# Films with (100) faces: calculated ionisation energy and band gap

For 15 films with (100) faces, we calculated the ionisation energy and band gap using LDA as implemented in GPAW, and the results are collected here. The geometries used here come from earlier relaxations with r2SCAN.

| crystal | crystal structure | film | ionisation energy (eV) | band gap (eV) |
|---|---|---|---|---|
| CuBiSeO(100) | P4/nmm | 7.8 Å | 4.5 | 0.43 |
| Cd2TeSe(100) | P4/nmm | 4.2 Å | 5.0 | 0.63 |
| Ga3Sb2P(100) | Imm2 | 8.3 Å | 5.0 | 0.81 |
| Li2InSbSe4(100) | I-4m2 | 5.6 Å | 5.1 | 0.79 |
| AlIn2As3(100) | I-4m2 | 8.4 Å | 5.2 | 0.94 |
| BPS4(100) | I-4 | 7.9 Å | 5.3 | 1.93 |
| InI(100) | Cmcm | 7.1 Å | 5.4 | 1.72 |
| AlGa2P3(100) | C2 | 5.8 Å | 5.7 | 0.48 |
| TlS(100) | I4/mcm | 11.5 Å | 5.8 | 0.94 |
| GaTlSe2(100) | I4/mcm | 11.9 Å | 5.9 | 0.61 |
| LiC(100) | Immm | 5.4 Å | 6.2 | 3.27 |
| Zn2AgBO4(100) | I-42m | 4.7 Å | 6.6 | 1.09 |
| ZrSO(100) | P4/nmm | 3.6 Å | 6.7 | 1.84 |
| BSbO4(100) | I-4 | 7.2 Å | 6.8 | 2.64 |
| HfO2(100) | rutile | 12.0 Å | 8.0 | 3.92 |

Crystals with a higher ionisation energy tend to have a larger band gap as well. GaTlSe2(100) and AlIn2As3(100) go against this trend: GaTlSe2(100) has the higher ionisation energy of the two (5.9 eV against 5.2 eV), yet its band gap is smaller (0.61 eV against 0.94 eV).

The 4 crystals that contain selenium have a mean band gap of 0.61 eV, compared with 1.78 eV for the rest. The band gap is largest for HfO2(100) (3.92 eV) and smallest for CuBiSeO(100) (0.43 eV).